Films that contain caesium and their calculated electron affinity, ionisation energy and minimum direct gap

For 17 films that contain caesium the table gives electron affinity, ionisation energy and minimum direct gap. The numbers were calculated with PBE, run in CP2K. We used structures already relaxed with PBEsol and did not relax them again.

| crystal | crystal structure | film | electron affinity (eV) | ionisation energy (eV) | minimum direct gap (eV) |
|---|---|---|---|---|---|
| CsRbTiF6(11-20) | P3m1 | 6.0 Å | 2.517 | 7.5 | 5.021 |
| CsRbCl2(10-10) | P-3m1 | 12.0 Å | 1.717 | 6.2 | 4.593 |
| Cs2NaBr3(11-20) | P-3m1 | 9.5 Å | 1.653 | 5.5 | 3.850 |
| CsKBr2(11-20) | – | 7 Å, Cs at the surface | 1.582 | 5.4 | 3.812 |
| CsBiF6(11-20) | R-3 | 4.0 Å | 6.136 | 9.4 | 3.298 |
| Cs3RbI2Br2(10-10) | R-3m | 7.4 Å | 1.848 | 4.5 | 2.669 |
| Cs2HfS3(010) | P2_1/m | 7.7 Å | 1.728 | 4.3 | 2.628 |
| CsRbNiF6(110) | F-43m | 6.1 Å | 5.524 | 7.4 | 1.903 |
| Cs2ZrI6(111) | Fm-3m | 13.3 Å | 3.634 | 5.4 | 1.847 |
| Cs2TiBr2Cl4(110) | Imm2 | 18.0 Å | 4.400 | 6.1 | 1.774 |
| CsReN2F2(001) | C2/c | 12.2 Å | 3.443 | 5.1 | 1.673 |
| CsBSe3(001) | P2_1/c | 5.9 Å | 2.881 | 4.5 | 1.655 |
| CsTlP2S6(100) | Imm2 | 10.6 Å | 3.962 | 5.5 | 1.582 |
| Cs2NF(100) | Imm2 | 7.4 Å | 3.330 | 4.1 | 0.780 |
| CsRbPt3S4(110) | Fmm2 | 5.5 Å | 3.067 | 3.3 | 0.282 |
| Cs2Pt3Se2S2(110) | Fmm2 | 5.6 Å | 3.061 | 3.3 | 0.269 |
| Cs2NbCuSe4(100) | Fddd | 5.7 Å | 3.558 | 3.8 | 0.249 |

Looking at minimum direct gap, the range runs from 0.249 eV for Cs2NbCuSe4(100) up to 5.021 eV for CsRbTiF6(11-20). Sort by ionisation energy and the minimum direct gap mostly climbs along, though a few crystals step out of line. Compare CsTlP2S6(100) and Cs2HfS3(010). The ionisation energy of CsTlP2S6(100) is higher (5.5 eV against 4.3 eV), but its minimum direct gap is smaller (1.582 eV against 2.628 eV). The ionisation energy barely separates CsRbCl2(10-10) (6.2 eV) from Cs2TiBr2Cl4(110) (6.1 eV). The minimum direct gap does: 4.593 eV against 1.774 eV.